## Shear modulus, longitudinal speed of sound, volume per atom and bulk modulus of crystals that contain iridium

The table lists the shear modulus, longitudinal speed of sound, volume per atom and bulk modulus of 9 crystals that contain iridium, calculated with PBEsol in VASP.

```
crystal,structure,shear modulus (GPa),longitudinal speed of sound (km/s),volume per atom (Å³),bulk modulus (GPa)
IrMo,Pmma,193.8,6.041,14.538,342.1
CoIr,P4/mmm,188.8,5.775,12.154,320.4
Co3Ir,Cu3Au type,154.1,5.614,11.166,226.9
CuIr2W,P4/mmm,139.1,5.015,13.851,290.7
Nb6AlIr,Pm-3,95.9,5.888,16.768,205.5
TiZnIr2,P4/mmm,91.5,5.008,13.897,250.8
IrSbTe,P2_13,84.9,4.763,21.876,140.2
IrSn2,fluorite,37.4,4.002,21.326,128.8
AlCuIr,half-Heusler,8.7,4.194,14.907,173.0
```

The bulk modulus mostly falls as the volume per atom rises, being lower in crystals whose volume per atom is larger. IrMo is an exception: its volume per atom is larger than that of Co3Ir (14.538 Å³ against 11.166 Å³), yet its bulk modulus is higher (342.1 GPa against 226.9 GPa).